Computed density and mean nearest-neighbour distance of crystals that contain nitrogen

Listed here are 10 crystals that contain nitrogen with their density and mean nearest-neighbour distance. These are calculated values, obtained with AM05 in Quantum ESPRESSO, not measurements. Unlike the other columns, the mean atomic mass was not calculated but simply taken from the formula.

```
crystal	structure	mean atomic mass (u)	density (g/cm³)	mean nearest-neighbour distance (Å)
Hf2N	CdI2 type	123.7	13.506	2.238
ZrHfN2	P4/mmm	74.4	10.682	2.262
TiTaN2	P4/mmm	64.2	10.752	2.141
GaInN2	P-4m2	53.1	6.626	2.016
Nb3VN4	P-6m2	48.2	8.076	2.145
Sc2InN3	P-3m1	41.1	5.873	2.248
ZrSiCN	P4/mmm	36.3	5.502	2.159
SiGeN2O	P2_1	28.9	3.698	1.702
TiSi2GeN4O2	P1	26.5	3.227	1.709
Al2PN	P3m1	24.7	2.741	2.027
```

The density ranges from 2.741 g/cm³ for Al2PN to 13.506 g/cm³ for Hf2N. Broadly, the mean atomic mass follows the density: a higher density mostly goes with a higher mean atomic mass. One exception is TiTaN2. Its density is higher than that of ZrHfN2 (10.752 g/cm³ against 10.682 g/cm³), yet its mean atomic mass is lower (64.2 u against 74.4 u). Of the crystals listed, 3 contain silicon. Their mean density is 4.142 g/cm³, while that of the others is 8.322 g/cm³.